This step of the workflow collects the formation energy and volume per atom of 8 crystals that contain platinum, each calculated with PBEsol using SIESTA 5.4.2.

```json
[
  {"crystal": "Cu2Pt", "structure": "CdI2 type", "formation energy (eV/atom)": -0.08, "volume per atom (Å³)": 12.805},
  {"crystal": "CuPt", "structure": "WC type", "formation energy (eV/atom)": -0.12, "volume per atom (Å³)": 13.444},
  {"crystal": "PtGe2", "structure": "Pnnm", "formation energy (eV/atom)": -0.33, "volume per atom (Å³)": 17.744},
  {"crystal": "Zn4Ni2PdPt", "structure": "Pmmm", "formation energy (eV/atom)": -0.40, "volume per atom (Å³)": 12.667},
  {"crystal": "Ni2PtRuSi2Ge2", "structure": "Pm", "formation energy (eV/atom)": -0.45, "volume per atom (Å³)": 13.820},
  {"crystal": "Zr6Ga2Pt", "structure": "P-62m", "formation energy (eV/atom)": -0.58, "volume per atom (Å³)": 20.037},
  {"crystal": "PdPt3Si4", "structure": "Pmc2_1", "formation energy (eV/atom)": -0.67, "volume per atom (Å³)": 14.873},
  {"crystal": "CaPt6PbO8", "structure": "Pm-3", "formation energy (eV/atom)": -0.93, "volume per atom (Å³)": 12.370}
]
```

Knowing the volume per atom of a crystal in this set says little about its formation energy. Of the crystals in the table, Cu2Pt has the highest formation energy, at -0.08 eV/atom, and CaPt6PbO8 has the lowest, at -0.93 eV/atom.